I computed the band gaps for 12 crystals of three elements with r2SCAN-L, using VASP 6.6.1, and collect the results in the following table. All structures were first relaxed with HSE06, and I used them as they were. I did not calculate the mean atomic mass. It is fixed by the chemical formula alone.

```
crystal          mean atomic mass (u)  band gap (eV)
LiBF4 (Cmcm)                       16           8.82
HfTi3O8 (Immm)                     38           2.13
NaBF4 (Cmcm)                       18           8.33
MgVO3 (Cmcm)                       25           1.54
Ge4Te3Se (Cm)                      94           0.47
SrGeF6 (Fm-3m)                     34           6.67
LuSiO (R-3m)                       73           0.88
AlWO4 (C2/m)                       46           1.31
GaInP2 (P3m1)                      62           0.78
AgBF4 (Cmcm)                       32           3.39
LiNbO3 (R3c)                       30           3.72
AlAgTe2 (I-42d)                    98           1.54
```

I find the largest band gap for LiBF4 (8.82 eV) and the smallest for Ge4Te3Se (0.47 eV). In most cases, the crystal with the larger band gap has the lower mean atomic mass. I note an exception in SrGeF6 and MgVO3: SrGeF6 has the larger band gap (6.67 eV, against 1.54 eV for MgVO3), while its mean atomic mass of 34 u is higher than the 25 u of MgVO3. Comparing AlAgTe2 with GaInP2 gives another exception: although AlAgTe2 has the larger band gap, 1.54 eV against 0.78 eV, its mean atomic mass (98 u) is higher than that of GaInP2 (62 u).